The values below are calculated, not measured. They give the gap between filled and empty levels and maximum atomic spin moment of 10 point defects in crystals that contain tellurium, from HSE06 runs in VASP. The crystal structures were relaxed beforehand with r2SCAN.

| crystal | crystal structure | defect | gap between filled and empty levels (eV) | max. spin moment of an atom (μB) |
|---|---|---|---|---|
| PbTe | rock salt | V-doped, cell of 32 atoms | 1.4 | 2.686 |
| GaFe2AgTe4 | I-42m | Rh-doped, cell of 32 atoms | 1.1 | 3.483 |
| CdCuAgSiTe4 | I-4 | V-doped, cell of 40 atoms | 1.0 | 1.816 |
| PtTe2 | – | 4.17% P, sheet | 0.6 | 0.205 |
| ZnTe | zinc blende | Hf-doped, cell of 32 atoms | 0.5 | 1.091 |
| GeTe | R3m | 12.5% Fe | 0.4 | 3.529 |
| Mg2Zn4Te5Se | P3m1 | Zn-on-Te antisite (site 5 of 5), cell of 36 atoms | 0.0 | 0.206 |
| LiInTe2 | I-42d | Li vacancy, cell of 31 atoms | 0.0 | 0.119 |
| ZnCd5Te5S | P3m1 | Cd vacancy (site 4 of 5), cell of 35 atoms | 0.0 | 0.000 |
| GaAgTe2 | I-42d | Sn-doped, cell of 32 atoms | 0.0 | 0.100 |

The table shows a trend. When the maximum atomic spin moment is larger, the gap between filled and empty levels is mostly larger too. Among the departures from this tendency is GeTe with 12.5% Fe. Its maximum atomic spin moment of 3.529 μB exceeds the 1.816 μB of V-doped CdCuAgSiTe4, whereas its gap between filled and empty levels (0.4 eV) is smaller than the 1.0 eV found for V-doped CdCuAgSiTe4.